We calculated the density of states near the Fermi level and change in volume per atom of 19 point defects in crystals that contain silver with PBEsol, running Quantum ESPRESSO 7.5, and the values are set out in the table below.

\begin{tabular}{lrrrr}
\hline
crystal & crystal structure & defect & DOS within 0.4 eV of the Fermi level (states/eV per atom) & change in volume (\%) \\
\hline
Cu3Ag3Sn2 & Pm & 16.7\% Cd & 0.25 & 2.220 \\
Ag3Sn & Pmmn & 25\% Sb & 0.25 & 0.647 \\
In2Cu3Ag3 & Pmm2 & 12.5\% Cd & 0.26 & -0.124 \\
Ag3Sb & Pmmn & 25\% Si, +2\% biaxial strain in the (010) plane & 0.27 & -1.901 \\
LiInAg2 & Heusler & Ga-doped, cell of 32 atoms & 0.28 & 0.601 \\
ZnAg3 & P6\_3/mmc & 25\% Cu & 0.29 & -0.858 \\
AlAg4 & R-3m & 25\% In & 0.29 & 9.244 \\
Zn3Ag3Sn2 & Pm & 16.7\% Al, −0.5\% biaxial strain in the (010) plane & 0.30 & 0.984 \\
InAg3 & Cu3Au type & Zn-doped, cell of 32 atoms & 0.30 & -1.084 \\
Li2AlAg & F-43m & Pb-doped, cell of 32 atoms & 0.32 & 2.628 \\
CuAg4AuSn4 & Pm & 25\% Pb & 0.35 & 1.532 \\
RbAgF3 & I4/mcm & 16.7\% O & 0.37 & -0.493 \\
Al2CuAg & P4mm & Au-doped, cell of 32 atoms & 0.39 & -0.082 \\
CuAgPt & P3m1 & 25\% Au & 0.40 & 1.544 \\
CsAgF3 & I4/mcm & 8.33\% O & 0.44 & 0.310 \\
YAgAu4 & F-43m & Cd-doped, cell of 24 atoms & 0.47 & 0.660 \\
AgAuPt2 & P2/m & 25\% Ga & 0.48 & -0.933 \\
VAgSeO & Pmm2 & 25\% N & 0.49 & -0.742 \\
AgAuPd2 & P2/m & Pt-doped, cell of 32 atoms & 0.57 & 0.043 \\
\hline
\end{tabular}

In this table, knowing the density of states near the Fermi level of a crystal said little about its change in volume per atom. Splitting the table into the 3 crystals that contain aluminium and the rest gave mean values of the change in volume per atom of 3.930 % and 0.150 %, respectively. The largest change in volume per atom in the table was that of AlAg4 with 25% In, 9.244 %, and the smallest was that of Ag3Sb with 25% Si, -1.901 %.